## Computed mean nearest-neighbour distance and formation energy across crystals that contain hafnium

We report the mean nearest-neighbour distance and formation energy of 20 crystals that contain hafnium, calculated at the PBEsol level with GPAW. Unlike the other columns, the mean atomic mass follows from the composition.

```
crystal          structure  mean nearest-neighbour distance (Å)  formation energy (eV/atom)  mean atomic mass (u)
HfTi7Si8                Pm                                 2.48                     -0.8413                  46.1
Hf2SiGeTe8            Pmmm                                 2.77                     -0.1992                 123.2
Hf4ZnAl4Ga2Ag          P-1                                 2.74                     -0.4193                  94.5
MgZrHf2               Pmm2                                 3.07                      0.0797                 118.1
Zr2HfGeO8             C222                                 1.98                     -3.0130                  46.8
HfO2              P4_2/nmc                                 2.08                     -3.5191                  70.2
HfTa2          cubic Laves                                 2.90                      0.0908                 180.1
HfTiGe2               R-3m                                 2.60                     -0.5748                  92.9
Hf3TiAl2C2            P3m1                                 2.39                     -0.7121                  82.7
Hf2TaNbSi4            Pmmm                                 2.64                     -0.4315                  92.9
ZrHfO4               P-4m2                                 2.07                     -3.5258                  55.6
HfGe2Sn              P-4m2                                 2.64                      0.3353                 110.6
HfSi5C6               P3m1                                 1.91                     -0.1297                  32.6
Hf4Nb3C7              C2/m                                 2.25                     -0.8648                  76.9
Hf3Cu           Cu3Au type                                 2.98                      0.0752                 149.8
HfTi2V2Si3            Pmmm                                 2.58                     -0.4381                  57.5
YZrHf2               P-6m2                                 3.13                      0.0754                 134.3
ZrHfCO              P4/mmm                                 2.28                     -1.7563                  74.4
Hf3TiN4              Pm-3m                                 2.23                     -1.8737                  79.9
ZrHfPb2O6             P4mm                                 2.13                     -2.5424                  78.0
```

Crystals with a larger mean nearest-neighbour distance tend to have a higher mean atomic mass as well. The trend does not hold for HfTi7Si8 and ZrHfPb2O6. Although HfTi7Si8 has the larger mean nearest-neighbour distance (2.48 Å versus 2.13 Å), its mean atomic mass of 46.1 u is lower than the 78.0 u of ZrHfPb2O6. We see the same departure for HfTi2V2Si3 compared with Hf3TiN4. The mean nearest-neighbour distance is larger for HfTi2V2Si3 (2.58 Å against 2.23 Å), yet the mean atomic mass is lower for HfTi2V2Si3 (57.5 u against 79.9 u). YZrHf2 shows the largest mean nearest-neighbour distance in the table, at 3.13 Å, while HfSi5C6 shows the smallest, at 1.91 Å.